In the table, 10 films that contain selenium are given with their ionisation energy, electron affinity and band gap, which were obtained from HSE06 calculations in VASP 6.6.1. The calculations were done on structures that had previously been relaxed with PBE.

```json
[
  {"crystal": "PbSe(110)", "crystal structure": "rock salt", "film": "11.0 Å", "ionisation energy (eV)": 4.741, "electron affinity (eV)": 4.202, "band gap (eV)": 0.5},
  {"crystal": "Mg5Se2S3(11-20)", "crystal structure": "R3m", "film": "6.2 Å", "ionisation energy (eV)": 6.700, "electron affinity (eV)": 2.869, "band gap (eV)": 3.8},
  {"crystal": "Pb5Te2Se3(100)", "crystal structure": "C2/m", "film": "19.4 Å", "ionisation energy (eV)": 5.029, "electron affinity (eV)": 3.997, "band gap (eV)": 1.0},
  {"crystal": "SnPb2Te2Se(10-10)", "crystal structure": "P-3m1", "film": "15.7 Å", "ionisation energy (eV)": 4.709, "electron affinity (eV)": 3.826, "band gap (eV)": 0.9},
  {"crystal": "InAgSe2(110)", "crystal structure": "I-42d", "film": "4.4 Å", "ionisation energy (eV)": 6.519, "electron affinity (eV)": 3.781, "band gap (eV)": 2.7},
  {"crystal": "SnSe(001)", "crystal structure": "rock salt", "film": "9.1 Å", "ionisation energy (eV)": 4.398, "electron affinity (eV)": 3.713, "band gap (eV)": 0.7},
  {"crystal": "ZnCdHgSe3(11-20)", "crystal structure": "P3m1", "film": "8.6 Å", "ionisation energy (eV)": 6.181, "electron affinity (eV)": 4.259, "band gap (eV)": 1.9},
  {"crystal": "CaSe(110)", "crystal structure": "rock salt", "film": "8.4 Å", "ionisation energy (eV)": 5.062, "electron affinity (eV)": 2.175, "band gap (eV)": 2.9},
  {"crystal": "Ca2TeSe(11-20)", "crystal structure": "R-3m", "film": "8.7 Å", "ionisation energy (eV)": 4.989, "electron affinity (eV)": 2.324, "band gap (eV)": 2.7},
  {"crystal": "SnPbSeS(11-20)", "crystal structure": "R3m", "film": "4.3 Å", "ionisation energy (eV)": 5.129, "electron affinity (eV)": 3.163, "band gap (eV)": 2.0}
]
```

When the crystals are compared by band gap, those with the larger values are mostly found to have a higher ionisation energy too. This does not hold for every pair. Ca2TeSe(11-20) has a larger band gap than ZnCdHgSe3(11-20) (2.7 eV against 1.9 eV), but a lower ionisation energy (4.989 eV against 6.181 eV). The ionisation energy of Mg5Se2S3(11-20), 6.700 eV, is the highest value in the table. At the other end, 4.398 eV is obtained for SnSe(001).